For 17 elemental crystals we computed the bulk modulus, mean nearest-neighbour distance, maximum zone-centre phonon frequency without LO shift and density of states near the Fermi level with PBE in VASP, and the results are collected in the table.

```
crystal	structure	bulk modulus (GPa)	mean nearest-neighbour distance (Å)	max. phonon at Γ, no LO shift (cm⁻¹)	DOS within 0.2 eV of the Fermi level (states/eV per atom)
Au	hcp	137.2	2.92	131.6	0.3
Ni	hcp	195.9	2.48	283.9	2.1
Co	hcp	214.8	2.47	233.4	0.9
In	hcp	34.2	3.36	101.3	0.5
Si	I4_1/amd	108.2	2.50	327.8	0.4
Pd	hcp	166.4	2.77	206.4	2.4
Sn	diamond	35.7	2.88	173.1	0.1
Zr	P6/mmm	95.5	2.99	145.0	1.0
Sc	hcp	54.3	3.22	227.3	2.0
Ti	P6/mmm	112.1	2.70	218.1	1.0
Ti	hcp	112.0	2.87	180.6	1.1
Ge	I4_1/amd	67.9	2.70	160.6	0.4
Sb	R-3m	34.5	2.95	145.5	0.1
Hf	hcp	108.3	3.13	96.2	0.8
Ge	diamond	59.7	2.49	274.8	0.0
Sn	P6_3/mmc	36.3	2.87	179.1	0.1
Al	P6_3/mmc	77.6	2.85	314.0	0.4
```

The maximum zone-centre phonon frequency without LO shift spans the range from 96.2 cm⁻¹ for Hf to 327.8 cm⁻¹ for Si. A lower maximum zone-centre phonon frequency without LO shift is usually found in the crystals with a larger mean nearest-neighbour distance, although not in every case. Compare Sc with Ge (I4_1/amd). Although Sc has a larger mean nearest-neighbour distance (3.22 Å versus 2.70 Å), its maximum zone-centre phonon frequency without LO shift is higher (227.3 cm⁻¹ versus 160.6 cm⁻¹). A similar mean nearest-neighbour distance does not mean a similar maximum zone-centre phonon frequency without LO shift. Co and Si have 2.47 Å and 2.50 Å for the mean nearest-neighbour distance, but 233.4 cm⁻¹ and 327.8 cm⁻¹ for the maximum zone-centre phonon frequency without LO shift.